This page collects calculated density of states near the Fermi level and work function for 8 films with (10-10) faces. The calculations used r2SCAN+rVV10 in VASP. The crystal structures were relaxed beforehand with PBE.

```
crystal          crystal structure    film  DOS within 0.2 eV of the Fermi level (states/eV per atom)  work function (eV)
Ir(10-10)                      hcp  14.3 Å                                                      1.332               5.574
NiTe2(10-10)             CdI2 type  10.0 Å                                                      0.496               4.933
CoPd(10-10)                   R-3m   6.2 Å                                                      0.877               4.811
Ti2CN(10-10)                  R-3m   4.4 Å                                                      0.716               4.372
TiNbC2(10-10)                 R-3m   4.5 Å                                                      0.635               4.275
Al5Mo(10-10)                P6_322   8.5 Å                                                      0.486               4.212
ZrHf2CN2(10-10)              P-3m1  11.3 Å                                                      0.239               3.893
Sc(10-10)                      hcp  14.4 Å                                                      1.752               3.706
```

Of all entries, Ir(10-10) has the largest work function, 5.574 eV. Sc(10-10) has the smallest one, 3.706 eV. Sorting by density of states near the Fermi level does not bring any clear order into the work function.